## Table of crystals that contain tungsten with Debye temperature and shear modulus

Below are Debye temperature and shear modulus for 15 crystals that contain tungsten. All numbers come from our own PET-OMat-S calculations in UPET 0.3.1.

```
crystal     structure  elastic Debye temperature (K)  shear modulus (GPa)
Ti3VWC5           R3m                            759               179.00
WMoSi4           Cmmm                            615               158.87
TaW2MoC4         Amm2                            614               225.49
TaNbW2C4         P2/m                            537               169.40
WMoB             P3m1                            447               123.80
ZrHf2WN4         P2/m                            443               112.25
AlNiCuW          P4mm                            396                83.11
Nb3Co6AgW3         Cm                            390                94.44
TiIrWMo         F-43m                            359               100.29
TiNi2W         P4/mmm                            358                70.03
TaW2Mo           Ama2                            331               103.20
TaW4             C2/m                            325               113.52
Nb3W4Mo          Cmm2                            324                84.41
Hf2WGeO8           P2                            264                26.02
ZnWSe4           Pnc2                            223                25.17
```

Among these crystals, TaW2MoC4 shows the highest shear modulus (225.49 GPa), while ZnWSe4 shows the lowest (25.17 GPa). The table shows the Debye temperature mostly following the shear modulus: higher shear modulus, higher Debye temperature. Not every pair follows the pattern. For TaW4 and AlNiCuW, the shear moduli are 113.52 GPa and 83.11 GPa, so TaW4 has the higher shear modulus, yet the Debye temperatures are 325 K and 396 K, and the Debye temperature of TaW4 is the lower one. Averaged over the 3 crystals that contain carbon, the shear modulus is 191.30 GPa, against 91.26 GPa for the rest.